Using SevenNet with SevenNet-0, we computed the outward shift of the neighbours, maximum shift of a host atom and defect formation energy of 10 hydrogen vacancies. The table gives the values.

```
crystal	crystal structure	defect	mean outward shift of neighbours (Å)	max. shift of a host atom (Å)	defect formation energy (eV)
AgHF2	R-3m	H vacancy, cell of 31 atoms	0.47	0.5	1.98
LiHS	Pmc2_1	H vacancy (site 1 of 2), cell of 23 atoms	0.43	0.4	1.16
Sr2AsH	P4/mmm	H vacancy, cell of 31 atoms	0.13	0.1	0.84
Ca2AsH	P4/mmm	H vacancy, cell of 31 atoms	0.15	0.2	0.80
BaLiH3	cubic perovskite	H vacancy, cell of 39 atoms	0.16	0.2	0.65
Sr2MgH6	P-3m1	H vacancy, cell of 26 atoms	0.18	0.4	0.47
K2PtH6	Fm-3m	H vacancy, cell of 35 atoms	0.29	0.3	0.32
Ba3CaH8	Pm-3m	H vacancy, cell of 47 atoms	-0.02	0.2	0.17
InBiH6	P4/mmm	H vacancy (next to 2 In), cell of 31 atoms	0.03	0.5	-0.24
NbH2	fluorite	H vacancy, cell of 47 atoms	-0.11	0.1	-0.34
```

At the top of the range for outward shift of the neighbours was the H vacancy in AgHF2 with 0.47 Å. At the bottom was the H vacancy in NbH2 with −0.11 Å. As a tendency, a higher defect formation energy went with a larger outward shift of the neighbours in this table. The H vacancy in Sr2AsH and the H vacancy in K2PtH6 went against the tendency. The defect formation energy was higher for the H vacancy in Sr2AsH (0.84 eV) than for the H vacancy in K2PtH6 (0.32 eV), while the outward shift of the neighbours of the H vacancy in Sr2AsH (0.13 Å) was smaller than that of the H vacancy in K2PtH6 (0.29 Å).